The following table lists 13 indium-doped crystals together with their distance to the site's neighbours and maximum gap near the Fermi level, values that were obtained from PBEsol calculations carried out in the unnamed plane-wave code.

| crystal | crystal structure | defect | mean distance to neighbours (Å) | max. gap near the Fermi level (eV) |
|---|---|---|---|---|
| ZrPtSnSe6 | – | In-doped, sheet, cell of 36 atoms | 2.75 | 0.820 |
| Cd2TeS | P3m1 | In-doped, +3% biaxial strain in the (0001) plane, cell of 36 atoms | 2.75 | 0.327 |
| CuSbS2 | Pnma | In-doped, cell of 32 atoms | 2.53 | 0.374 |
| CaSO4 | Cmcm | In-doped, cell of 48 atoms | 2.50 | 3.407 |
| ZnH4SeN2 | P2_1 | In-doped, cell of 32 atoms | 2.36 | 1.530 |
| Mg3ZnO4 | Pm-3m | In-doped, cell of 32 atoms | 2.21 | 1.658 |
| Ag2O3 | Fdd2 | In-doped, cell of 30 atoms | 2.15 | 0.425 |
| BiFeO3 | R3c | In-doped, cell of 40 atoms | 2.15 | 0.872 |
| HfTi3O8 | C222 | In-doped, cell of 36 atoms | 2.15 | 2.114 |
| CaGe2O5 | P-1 | In-doped, cell of 32 atoms | 2.12 | 2.722 |
| ScZn3AlO6 | R3m | In-doped, cell of 44 atoms | 2.10 | 1.622 |
| MgZnSi2O6 | R3 | In-doped, cell of 40 atoms | 2.09 | 3.897 |
| SiGeO4 | C222_1 | In-doped, cell of 24 atoms | 2.03 | 3.664 |

Broadly speaking, the maximum gap near the Fermi level falls as the distance to the site's neighbours rises in this set, so that crystals with a larger distance to the site's neighbours mostly show a smaller maximum gap near the Fermi level. The comparison between In-doped CaSO4 and In-doped Ag2O3 does not fit this picture. The distance to the site's neighbours of In-doped CaSO4 is 2.50 Å, larger than the 2.15 Å of In-doped Ag2O3, but the maximum gap near the Fermi level of In-doped CaSO4 is larger, at 3.407 eV compared with 0.425 eV. Another case runs against the trend. Although the distance to the site's neighbours of In-doped Mg3ZnO4 is larger than that of In-doped BiFeO3 (2.21 Å versus 2.15 Å), the maximum gap near the Fermi level of In-doped Mg3ZnO4 is larger, at 1.658 eV compared with 0.872 eV.